# Crystals that contain cadmium, calculated maximum zone-centre phonon frequency without LO shift, bulk modulus and mean nearest-neighbour distance

8 crystals that contain cadmium. Columns: maximum zone-centre phonon frequency without LO shift, bulk modulus and mean nearest-neighbour distance. Values calculated with PET-OMat-S, run in UPET 0.3.1.

| crystal | max. phonon at Γ, no LO shift (cm⁻¹) | bulk modulus (GPa) | mean nearest-neighbour distance (Å) |
|---|---|---|---|
| Li2CdAg (F-43m) | 328.5 | 40.3 | 2.8553 |
| CdSnPbS3 (P3m1) | 227.6 | 57.3 | 2.8550 |
| CdPbAsP (Cc) | 271.8 | 44.7 | 2.6332 |
| MnZnCdSe3 (Imm2) | 214.2 | 49.0 | 2.5474 |
| MgCd4S5 (I-4m2) | 345.3 | 53.8 | 2.5402 |
| Li2CdCo6Si3 (Cmmm) | 427.6 | 124.5 | 2.4052 |
| CdO (rock salt) | 231.5 | 122.7 | 2.3923 |
| Mg2CdCuO4 (Pm) | 580.0 | 104.2 | 2.0050 |

Where the bulk modulus is higher, the mean nearest-neighbour distance is mostly smaller. Counterexample: bulk modulus of CdSnPbS3 is higher than that of MnZnCdSe3 (57.3 GPa, 49.0 GPa), yet the mean nearest-neighbour distance of CdSnPbS3 is larger (2.8550 Å, 2.5474 Å). Of all entries, Li2CdCo6Si3 has the highest bulk modulus and Li2CdAg the lowest (124.5 GPa and 40.3 GPa).